**Crystals that contain gallium: calculated bulk modulus and shear modulus**

Calculations with SIESTA 5.4.2 at the PBE level supply the bulk modulus and shear modulus of the 16 crystals that contain gallium assembled in the table.

```
crystal	bulk modulus (GPa)	shear modulus (GPa)
GaNi (CsCl type)	168	49.3
YGaN2 (P-6m2)	122	48.4
Sc3GaC (Pm-3m)	100	86.9
YGaO3 (P3m1)	80	45.1
Al2GaBAs4 (P-42m)	75	48.6
Ga3As2P (I-4m2)	67	44.2
GaAlAs2 (Pmn2_1)	63	38.9
GaInSb2 (R-3m)	51	13.4
GaAlSb2 (P-4m2)	47	29.5
AlGa2Sb3 (I-4m2)	45	29.1
AlGaF6 (R-3)	45	51.0
GaSb (zinc blende)	43	28.6
Cs2GaTlF6 (Fm-3m)	39	15.2
Li5GaTeN2 (P4/mmm)	34	21.0
Ga2HgSe4 (I-4)	33	16.9
GaInCdSe4 (I-4)	32	17.0
```

In most of these crystals a higher shear modulus is matched by a higher bulk modulus, although this holds as a tendency rather than a rule. A counterexample is provided by AlGaF6, whose shear modulus is higher than that of Ga3As2P (51.0 GPa against 44.2 GPa) while its bulk modulus is lower (45 GPa against 67 GPa).

The comparison of GaNi and Al2GaBAs4 is instructive: their shear moduli, 49.3 GPa and 48.6 GPa, nearly coincide, yet their bulk moduli of 168 GPa and 75 GPa are clearly apart. GaInSb2 has the lowest shear modulus in the table, 13.4 GPa, whereas that of Sc3GaC, 86.9 GPa, is the highest.